**Sheets that contain aluminium and their calculated band gap and mean nearest-neighbour distance**

The band gap and mean nearest-neighbour distance of 19 sheets that contain aluminium, calculated at the PBEsol level with GPAW, are listed in the table.

```
crystal	band gap (eV)	mean nearest-neighbour distance (Å)
Al5Ga4In3Te2Se10	1.67	2.4946
AlTe	1.50	2.6129
Al2TeS	0.96	2.4911
NbAlTe2Se2	0.00	2.6122
Al5GaTe3Se3	1.87	2.5072
Al4Se3S	1.96	2.4005
AlPTe2Se2	0.00	2.5566
Al5InTe3Se3	1.78	2.5337
Al5InTeSe3S2	1.59	2.4256
VAlTe4	0.00	2.7104
VAlTe2Se2	0.00	2.5441
AlGa2Sb3S9	0.87	2.5056
AlGa2In3S6	2.16	2.4148
Al2GaIn3Te3Se3	0.52	2.6098
Al5GaSe6	2.01	2.4463
AlSb	0.00	2.7877
AlSbTe2Se	0.50	2.8076
AlGa3Te4	1.11	2.5580
Al2In4Te3Se3	1.67	2.6049
```

Although the mean nearest-neighbour distances of Al5InTe3Se3 and VAlTe2Se2 are almost equal, at 2.5337 Å and 2.5441 Å, their band gaps differ markedly, at 1.78 eV and 0.00 eV. In most cases, the band gap is smaller where the mean nearest-neighbour distance is larger. This tendency is not followed by AlTe and VAlTe2Se2. Although the mean nearest-neighbour distance of AlTe is larger (2.6129 Å against 2.5441 Å), its band gap of 1.50 eV is larger than the 0.00 eV of VAlTe2Se2. Another deviation is observed for Al2In4Te3Se3 relative to AlGa2Sb3S9. The mean nearest-neighbour distance of Al2In4Te3Se3 is larger, at 2.6049 Å compared with 2.5056 Å, whereas its band gap is larger, at 1.67 eV compared with 0.87 eV. When the crystals are divided according to whether they contain indium, mean band gaps of 1.56 eV (for the 6 that do) and 0.83 eV (for the others) are obtained.